## Crystals that contain mercury: minimum direct gaps

The table listed the minimum direct gaps of 9 crystals that contain mercury, calculated with mTASK in VASP 6.6.1. Structural relaxation had been carried out earlier with a different method, r2SCAN. The mean atomic mass was not a calculated result. It followed directly from the chemical formula.

| crystal | minimum direct gap (eV) | mean atomic mass (u) |
|---|---|---|
| Mg3Hg2Te5 (I-4m2) | 1.5 | 111.2 |
| Ca2HgC3N6 (C2/m) | 2.4 | 33.4 |
| Mg3Hg2S5 (I-4m2) | 2.2 | 63.4 |
| Cd3HgS4 (P3m1) | 1.9 | 83.3 |
| Mg2HgC3N6 (C2/m) | 2.5 | 30.8 |
| Cd3HgTe4 (P3m1) | 1.0 | 131.0 |
| Cu2HgGeS4 (I-42m) | 0.8 | 66.1 |
| Cd2HgC3N6 (C2/m) | 2.1 | 45.5 |
| HgSn2C3N6 (C2/m) | 3.1 | 46.5 |

Crystals with a higher mean atomic mass tended to have a smaller minimum direct gap. An exception was Mg3Hg2Te5: its mean atomic mass of 111.2 u was higher than the 66.1 u of Cu2HgGeS4, yet its minimum direct gap, 1.5 eV, was larger than that of Cu2HgGeS4, 0.8 eV. The minimum direct gap ranged from 0.8 eV for Cu2HgGeS4 to 3.1 eV for HgSn2C3N6.